## Reading a table of crystals of space group R3m: band gap and volume per atom

The table below lists the band gap and volume per atom of 15 crystals of space group R3m, all calculated with PBE+rVV10L in VASP 6.6.1.

```
crystal	band gap (eV)	volume per atom (Å³)
AlGaBi2	0.0	32.8
In2SbAs	0.0	32.5
GeSb2Te2Se2	0.0	28.5
ZnGeAs2	0.0	23.4
NiAgAsCl	0.0	18.2
Zn2BiBr	0.0	31.4
SnBiSbTe4	0.2	33.3
AlBAsN	0.3	12.6
Ge4SnSeS4	0.3	21.6
Al2Ga3As5	0.6	23.4
MoSe2	0.9	20.8
MoS2	1.0	18.2
WS2	1.1	18.3
HfSiGe4N8	1.5	10.6
SrTiO3	2.0	12.2
```

Taking the 3 crystals that contain bismuth on their own, we find a mean band gap of 0.1 eV. For the remainder the mean is 0.6 eV. The band gap and the volume per atom broadly move in opposite directions: the crystals with a larger band gap are, for the most part, those with a smaller volume per atom. This does not hold for every pair. Although the band gap of Al2Ga3As5 (0.6 eV) is larger than that of NiAgAsCl (0.0 eV), the volume per atom of Al2Ga3As5 is larger: 23.4 Å³ against 18.2 Å³.

We cannot tell from such calculations whether every crystal here can be made, and some are known only on paper.